### A table of surface energy, minimum direct gap and electron affinity for films with (10-10) faces that contain nitrogen

To get a feel for how such data can be read, we start from a table of 18 films with (10-10) faces that contain nitrogen. Their surface energy, minimum direct gap and electron affinity were calculated with PBEsol in Quantum ESPRESSO.

| crystal | crystal structure | film | surface energy (J/m²) | minimum direct gap (eV) | electron affinity (eV) |
|---|---|---|---|---|---|
| AlGa3In2N6(10-10) | P31m | 14.8 Å | 1.595 | 1.238 | 4.25 |
| Sc2AlGa3N6(10-10) | P31m | 4.9 Å | 1.677 | 1.676 | 2.80 |
| ZrCdN2(10-10) | R-3m | 3.8 Å | 1.445 | 0.348 | 4.35 |
| Sc2Al3InN6(10-10) | P31m | 9.8 Å | 1.496 | 2.115 | 2.28 |
| Sc2GaN3(10-10) | P-3m1 | 8.1 Å | 2.875 | 0.944 | 3.43 |
| Al2GaB3N6(10-10) | P31m | 12.8 Å | 0.895 | 2.442 | 2.47 |
| Al5GaN6(10-10) | P31m | 9.4 Å | 2.398 | 2.824 | 3.07 |
| AlGa5N6(10-10) | P31m | 14.3 Å | 1.884 | 2.101 | 3.89 |
| Sc2InN3(10-10) | P-3m1 | 8.4 Å | 2.905 | 0.318 | 3.47 |
| InN(10-10) | wurtzite | 9.2 Å | 1.342 | 0.326 | 4.86 |
| GaN(10-10) | wurtzite | 13.8 Å | 1.781 | 1.642 | 4.11 |
| ScAlN2(10-10) | R-3m | 4.4 Å | 2.906 | 0.175 | 3.35 |
| ScAl3In2N6(10-10) | P31m | 4.9 Å | 1.708 | 1.117 | 4.13 |
| ScAl2Ga3N6(10-10) | P31m | 14.5 Å | 2.070 | 2.329 | 3.65 |
| BN(10-10) | wurtzite | 8.8 Å | 2.273 | 4.607 | 2.70 |
| Ca2HN(10-10) | P-3m1 | 12.0 Å | 0.871 | 0.797 | 1.37 |
| Ga5InN6(10-10) | P31m | 4.9 Å | 1.854 | 1.200 | 4.62 |
| Sc2AlN3(10-10) | P-3m1 | 5.3 Å | 2.743 | 1.733 | 3.13 |

If we sort the table by surface energy, ScAlN2(10-10) comes out on top with 2.906 J/m², and Ca2HN(10-10) sits at the bottom with 0.871 J/m². Knowing the minimum direct gap of a crystal in this table does not tell us much about its surface energy, since the two show no clear relation here. It can also help to split the table into groups. The 8 crystals that contain scandium have a mean surface energy of 2.297 J/m², while the rest have a mean of 1.634 J/m².